# Volume per atom and minimum direct gap calculated for crystals that contain caesium

The values in the table were obtained from r2SCAN calculations in VASP and cover the volume per atom and minimum direct gap of 14 crystals that contain caesium. The mean atomic mass in the table was not a result of the calculations but followed from the formula of each crystal.

\begin{tabular}{lrrr}
\hline
crystal & volume per atom (Å³) & minimum direct gap (eV) & mean atomic mass (u) \\
\hline
CsNaBeF4 (P6\_3) & 17.790 & 7.21 & 34.41 \\
Cs2BaV4O12 (P4/mmm) & 19.738 & 3.08 & 42.05 \\
CsNaNb2O6 (P4/mmm) & 13.150 & 1.87 & 43.77 \\
CsZnAs3O6 (R3) & 18.530 & 3.51 & 47.19 \\
CsLaNb2O7 (P4/mmm) & 15.708 & 2.32 & 51.78 \\
CsNaYTlCl6 (F-43m) & 30.002 & 4.87 & 66.19 \\
Cs3PdF5 (P4/mbm) & 22.870 & 2.71 & 66.68 \\
Cs2K3AgTeO2 (P-4m2) & 34.242 & 1.48 & 72.29 \\
Cs2HI (P4/mbm) & 43.091 & 3.39 & 98.43 \\
Cs6CuAgO2 (P-6m2) & 40.219 & 1.71 & 100.09 \\
CsCaI3 (Cmcm) & 44.909 & 4.05 & 110.74 \\
CsAuO (Cmcm) & 30.802 & 1.95 & 115.29 \\
CsRbI2 (P-3m1) & 54.766 & 4.38 & 118.04 \\
CsAu3S2 (P-3m1) & 30.015 & 2.54 & 131.32 \\
\hline
\end{tabular}

The largest minimum direct gap in the table was found for CsNaBeF4 (7.21 eV), the smallest minimum direct gap for Cs2K3AgTeO2 (1.48 eV). In this table, the minimum direct gap and the mean atomic mass showed no clear relation.